## Table of lattice parameter a, longitudinal speed of sound and elastic constant C13 for crystals of space group P-4m2 that contain sulfur

Here are 10 crystals of space group P-4m2 that contain sulfur. The columns show lattice parameter a, longitudinal speed of sound and elastic constant C13. These are calculated values. The method is PBEsol, and the program is GPAW 26.7.0.

```
crystal  a (Å)  longitudinal speed of sound (km/s)  C13 (GPa)
CuInS2   3.907                               4.808       65.5
Mg2SeS   4.099                               5.231       46.9
BeCuS2   3.421                               6.221       79.7
AgGaS2   3.764                               4.671       65.6
Cd2SeS   4.204                               3.871       51.2
Zn2SeS   3.884                               4.853       58.9
MgCdS2   4.068                               4.857       53.2
CdHgS2   4.146                               3.660       55.2
Hg2SeS   4.257                               3.093       50.2
ZnBeS2   3.592                               6.579       67.9
```

Hg2SeS has the largest lattice parameter a in the table, at 4.257 Å. BeCuS2 has the smallest, at 3.421 Å. A higher elastic constant C13 mostly goes with a smaller lattice parameter a. The link is not strict. An exception is Cd2SeS compared with Mg2SeS. Its elastic constant C13 is higher: 51.2 GPa versus 46.9 GPa. Its lattice parameter a is larger: 4.204 Å versus 4.099 Å. The mean lattice parameter a is 4.111 Å for the 4 crystals that contain selenium. It is 3.816 Å for the remaining ones. Here the lattice parameter a grows steadily: Zn2SeS 3.884 Å, Cd2SeS 4.204 Å, Hg2SeS 4.257 Å. The only change is one element, going down its group.